**Data set: maximum zone-centre phonon frequency without LO shift and static permittivity of crystals of space group Pnma that contain oxygen**

For 6 crystals of space group Pnma that contain oxygen, we report the maximum zone-centre phonon frequency without LO shift and static permittivity as obtained from calculations with PBE, run in VASP. Unlike the other columns, the mean atomic mass is not calculated in these runs. It is derived from the formula alone.

```
crystal  max. phonon at Γ, no LO shift (cm⁻¹)  mean atomic mass (u)  static relative permittivity
ScAlO3                                 690.81                    24                         20.15
TiO2                                   981.63                    27                         14.51
Li2HIO                                3563.32                    32                          4.98
YAlO3                                  695.19                    33                         18.17
GeO2                                   874.39                    35                         11.29
ZrO2                                   924.12                    41                          8.35
```

Among the crystals listed, the highest static permittivity belongs to ScAlO3 (20.15) and the lowest static permittivity to Li2HIO (4.98). As a rule, though not without exceptions, the crystals whose static permittivity is higher are those whose maximum zone-centre phonon frequency without LO shift is lower. An example that runs the other way is TiO2, whose static permittivity of 14.51 is higher than the 11.29 of GeO2, while its maximum zone-centre phonon frequency without LO shift, 981.63 cm⁻¹, is higher than the 874.39 cm⁻¹ found for GeO2.